The following table covers 8 sheets that contain vanadium. It shows their calculated work function, maximum atomic spin moment, layer spacing and density of states near the Fermi level, obtained with PBE+D3(BJ) in the unnamed code.

```
crystal	form	work function (eV)	max. spin moment of an atom (μB)	layer spacing (Å)	DOS within 0.2 eV of the Fermi level (states/eV per atom)
VBrO	2 layers	4.92	1.50	8.32	0.8
VClO	2 layers	5.18	1.49	7.83	0.7
VSe2	4 layers	5.01	0.35	5.99	0.7
TiVTe4	2 layers	4.78	1.19	6.45	0.6
VSnSeS3	2 layers	5.60	0.80	5.56	0.5
HfVS4	2 layers	5.83	0.94	5.61	0.4
NbVSnS6	2 layers	5.83	0.82	5.60	0.4
VSnS4	2 layers	5.97	0.70	5.50	0.4
```

For the maximum atomic spin moment, the two ends of the range are VBrO and VSe2. VBrO sits at the top with 1.50 μB, and VSe2 sits at the bottom with 0.35 μB. Most crystals with a larger layer spacing also have a larger maximum atomic spin moment. This is a tendency, not a strict rule. Not every pair fits. Compare VSe2 (layer spacing 5.99 Å, maximum atomic spin moment 0.35 μB) with VSnSeS3 (layer spacing 5.56 Å, maximum atomic spin moment 0.80 μB). The layer spacing is larger for VSe2, and yet the maximum atomic spin moment is smaller.